The table below lists the maximum atomic spin moments of 12 crystals that contain fluorine, calculated with PBE+U in VASP 6.6.1. The mean atomic mass requires no calculation of the crystal, as it is fixed by the chemical formula.

| crystal | structure | max. spin moment of an atom (μB) | mean atomic mass (u) |
|---|---|---|---|
| LiLaMn2F8 | I422 | 4.69 | 33.98 |
| SrMnZnF6 | P-31c | 4.68 | 35.77 |
| LiMn3F7 | C2/c | 4.67 | 27.70 |
| Na2TiMnF8 | I-4 | 4.65 | 25.06 |
| Rb2FeNiF6 | R3m | 3.77 | 39.95 |
| RbNa2FeF5 | P4/mbm | 3.76 | 31.36 |
| NaBe3CoF9 | Cc | 2.81 | 20.00 |
| NiBiO2F2 | C2/c | 1.87 | 56.28 |
| Na2NiSbF7 | Imma | 1.83 | 32.67 |
| VCdAg2F8 | I-4 | 1.09 | 44.26 |
| CsLiVF6 | Imma | 0.99 | 33.86 |
| CaV2F10 | C2 | 0.98 | 25.53 |

Sorting the crystals by maximum atomic spin moment does not bring out any consistent trend in the mean atomic mass. No crystal in the table exceeds the maximum atomic spin moment of LiLaMn2F8, which is 4.69 μB, and none falls below that of CaV2F10, which is 0.98 μB.